# Computed band gap, density and lattice parameter a for crystals of space group I-4m2 that contain phosphorus

Below, 10 crystals of space group I-4m2 that contain phosphorus are listed together with their band gap, density and lattice parameter a. All values were computed in CP2K with PBE+D3(BJ).

| crystal | band gap (eV) | density (g/cm³) | a (Å) |
|---|---|---|---|
| GaSb2AsP2 | 0.00 | 4.788 | 3.876 |
| In3Sb2P | 0.00 | 5.349 | 4.496 |
| In2CuPS2 | 0.00 | 4.736 | 4.041 |
| GaIn2AsP2 | 0.34 | 4.866 | 4.112 |
| Ga2InB2P5 | 0.43 | 4.141 | 3.579 |
| Ga2InP3 | 1.12 | 4.349 | 3.959 |
| AlIn2P3 | 1.28 | 4.072 | 4.064 |
| Al3As2P | 1.55 | 3.295 | 3.965 |
| Al2GaAsP2 | 1.61 | 3.413 | 3.909 |
| AlGa2P3 | 1.68 | 3.530 | 3.860 |

A higher density is, for most entries, accompanied by a smaller band gap. One exception concerns GaIn2AsP2 and In2CuPS2. The density is higher for GaIn2AsP2 (4.866 g/cm³) than for In2CuPS2 (4.736 g/cm³), whereas the band gap is larger for GaIn2AsP2 (0.34 eV) than for In2CuPS2 (0.00 eV). The comparison of AlGa2P3 with Al3As2P also departs from the trend. Although the density of AlGa2P3 is higher (3.530 g/cm³ compared with 3.295 g/cm³), its band gap of 1.68 eV is larger than the 1.55 eV found for Al3As2P. Compared with measurement, band gaps from PBE+D3(BJ) are usually too small.